Here we have 12 silicon-doped crystals, and the table gives their maximum gap near the Fermi level, change in volume per atom and distance to the site's neighbours as we calculate them with PBE in VASP.

| crystal | crystal structure | defect | max. gap near the Fermi level (eV) | change in volume (%) | mean distance to neighbours (Å) |
|---|---|---|---|---|---|
| Al3B2As3P2 | R3m | Si-doped, cell of 30 atoms | 0.423 | 0.452 | 1.996 |
| Ga4As3P | Amm2 | Si-doped, cell of 32 atoms | 0.451 | 0.506 | 2.412 |
| GaInP2 | R3m | Si-doped, +1.5% biaxial strain in the (0001) plane, cell of 28 atoms | 0.576 | 0.292 | 2.500 |
| Na3BN2 | P2_1/c | Si-doped, cell of 24 atoms | 0.682 | 5.945 | 1.650 |
| B2SbAs | R3m | Si-doped, cell of 28 atoms | 0.770 | -2.804 | 2.052 |
| In2O3 | R-3c | Si-doped, cell of 30 atoms | 0.799 | -2.639 | 1.886 |
| Ga7As2P5 | R3m | Si-doped, cell of 42 atoms | 0.806 | 0.363 | 2.400 |
| Zn2SnO4 | Imma | Si-doped, cell of 28 atoms | 1.010 | -4.160 | 1.863 |
| NaMgBO3 | C2/c | Si-doped, cell of 36 atoms | 1.134 | 3.853 | 1.628 |
| AlH3 | R-3c | Si-doped, −1.6% biaxial strain in the (0001) plane, cell of 64 atoms | 1.763 | 1.710 | 1.616 |
| GaAlN2 | I-42d | Si-doped, cell of 32 atoms | 2.650 | 0.027 | 1.793 |
| BN | zinc blende | Si-doped, cell of 54 atoms | 4.168 | 2.304 | 1.700 |

When the distance to the site's neighbours goes up, the maximum gap near the Fermi level mostly goes down. Not every pair follows it. Si-doped Ga7As2P5 has a distance to the site's neighbours of 2.400 Å and Si-doped Na3BN2 one of 1.650 Å, but the maximum gap near the Fermi level of Si-doped Ga7As2P5 is 0.806 eV, which is larger than the 0.682 eV of Si-doped Na3BN2. Si-doped BN has the largest maximum gap near the Fermi level in the table, 4.168 eV, and Si-doped Al3B2As3P2 has the smallest, 0.423 eV. We get a mean maximum gap near the Fermi level of 2.500 eV for the 3 crystals that contain nitrogen and 0.859 eV for all the others.